Data brief on crystals that contain lead: Fermi velocity and density

For 10 crystals that contain lead, I give the Fermi velocity and density below. These are calculated values, obtained with optB86b-vdW as implemented in VASP 6.6.1. Unlike the other columns, the mean atomic mass follows from the formula alone.

```
crystal	structure	mean Fermi velocity (×10⁵ m/s)	density (g/cm³)	mean atomic mass (u)
GaPb	CsCl type	13.51	9.12	138
GaPb	R-3m	12.15	8.89	138
Zn2SnPb	Pm	11.29	8.45	114
In3Pb	Cmmm	10.56	8.26	138
GaPb	I-4m2	10.32	8.92	138
GePb	zinc blende	8.24	7.05	140
LiPb	Fd-3m	6.25	7.02	107
SiPb3	R3m	5.95	7.48	162
GePb2C	R3m	5.53	8.01	125
VGe2Pb	P4/mmm	4.30	7.02	101
```

- Of all entries, GaPb (CsCl type) shows the highest Fermi velocity, 13.51 ×10⁵ m/s. At the other end is VGe2Pb, with 4.30 ×10⁵ m/s.
- I see a tendency for a higher Fermi velocity to go with a higher density. It is not without exceptions.
- Zn2SnPb and GaPb (I-4m2) do not fit the tendency. With 11.29 ×10⁵ m/s against 10.32 ×10⁵ m/s, Zn2SnPb has the higher Fermi velocity, while its density of 8.45 g/cm³ is lower than the 8.92 g/cm³ of GaPb (I-4m2).